## Table of ionisation energy, minimum direct gap and electron affinity for films with (010) faces

For 10 films with (010) faces, the ionisation energy, minimum direct gap and electron affinity listed here were obtained from calculations with LDA, carried out in SIESTA. All structures used here were first relaxed with r2SCAN.

| crystal | crystal structure | film | ionisation energy (eV) | minimum direct gap (eV) | electron affinity (eV) |
|---|---|---|---|---|---|
| Mg2TaN3(010) | C2/m | 13.9 Å | 4.63 | 0.3 | 4.37 |
| ScAlN2(010) | Pna2_1 | 10.3 Å | 4.71 | 2.7 | 2.01 |
| CaC2(010) | C2/c | 6.1 Å | 4.90 | 1.7 | 3.23 |
| MgCd4Te4S(010) | Cm | 4.6 Å | 5.86 | 2.3 | 3.53 |
| SnPb4S5(010) | Immm | 5.8 Å | 4.51 | 1.4 | 3.15 |
| Li3AlGa2Se3S3(010) | Cm | 16.5 Å | 5.48 | 1.3 | 4.39 |
| Mg2Zn2CdTe5(010) | Imm2 | 6.7 Å | 5.57 | 1.9 | 3.64 |
| Cd5HgS6(010) | Cm | 12.6 Å | 5.92 | 1.3 | 4.64 |
| Cd2Pb3Se5(010) | C2/m | 6.0 Å | 4.96 | 1.3 | 3.82 |
| Au2O3(010) | Fdd2 | 12.8 Å | 6.89 | 0.3 | 6.69 |

Taken as a whole, the table shows a higher ionisation energy for crystals whose electron affinity is larger. Compare Mg2TaN3(010) and MgCd4Te4S(010): the electron affinity is larger for Mg2TaN3(010) (4.37 eV against 3.53 eV), whereas the ionisation energy of Mg2TaN3(010) is lower (4.63 eV against 5.86 eV). This does not follow the tendency. The values of ionisation energy lie between 4.51 eV, found for SnPb4S5(010), and 6.89 eV, found for Au2O3(010).